### Table: maximum shift of a host atom and defect formation energy for point defects in crystals that contain molybdenum

This table lists the maximum shift of a host atom and defect formation energy of 14 point defects in crystals that contain molybdenum. All values were calculated with PET-OMat-S+D3(BJ) in UPET.

| crystal | crystal structure | defect | max. shift of a host atom (Å) | defect formation energy (eV) |
|---|---|---|---|---|
| Mo3TeSeS4 | Cm | Te interstitial, cell of 28 atoms | 1.625 | 4.625 |
| MoSeS | P-3m1 | S interstitial, cell of 37 atoms | 1.506 | 1.371 |
| MoS2 | P6_3/mmc | S interstitial, cell of 25 atoms | 0.980 | 2.431 |
| Mo4Se7S | Pm | Mo interstitial, cell of 25 atoms | 0.963 | 1.807 |
| WMoS4 | P-6m2 | Mo interstitial, −3% biaxial strain in the (0001) plane, cell of 25 atoms | 0.935 | 1.682 |
| WMoSe4 | P-6m2 | Cu interstitial, +3% biaxial strain in the (0001) plane, cell of 25 atoms | 0.223 | 1.200 |
| W3MoS8 | P-6m2 | Cu interstitial, cell of 49 atoms | 0.213 | 1.057 |
| Mo2TeS3 | P3m1 | Cu interstitial, cell of 25 atoms | 0.200 | 0.644 |
| Mo4SeS7 | Pm | Mo vacancy (site 2 of 4), cell of 23 atoms | 0.181 | 5.924 |
| W3MoSe7S | P3m1 | Se-on-W antisite (site 2 of 3), cell of 36 atoms | 0.169 | 4.668 |
| WMoTeS3 | P3m1 | S-on-Mo antisite, cell of 24 atoms | 0.127 | 5.702 |
| Mo2Te2SeS | P3m1 | Cu interstitial, cell of 25 atoms | 0.093 | 1.122 |
| MoSe2 | P6_3/mmc | Mo vacancy, cell of 23 atoms | 0.050 | 4.895 |
| WMoSe2S2 | P-6m2 | Mo-on-W antisite, cell of 24 atoms | 0.006 | -0.369 |

For the Te interstitial in Mo3TeSeS4 the maximum shift of a host atom is 1.625 Å. No crystal in the table goes above that. For the Mo-on-W antisite in WMoSe2S2 it is 0.006 Å, and none goes below. Now compare defect formation energy and maximum shift of a host atom. In this table there is no clear relation between them. The Te interstitial in Mo3TeSeS4 and the Se-on-W antisite in W3MoSe7S have nearly equal defect formation energy, 4.625 eV and 4.668 eV. Yet for the Te interstitial in Mo3TeSeS4 the maximum shift of a host atom is 1.625 Å, and for the Se-on-W antisite in W3MoSe7S it is 0.169 Å.

These are neutral defects. Their energies are given for atoms exchanged with the pure elements.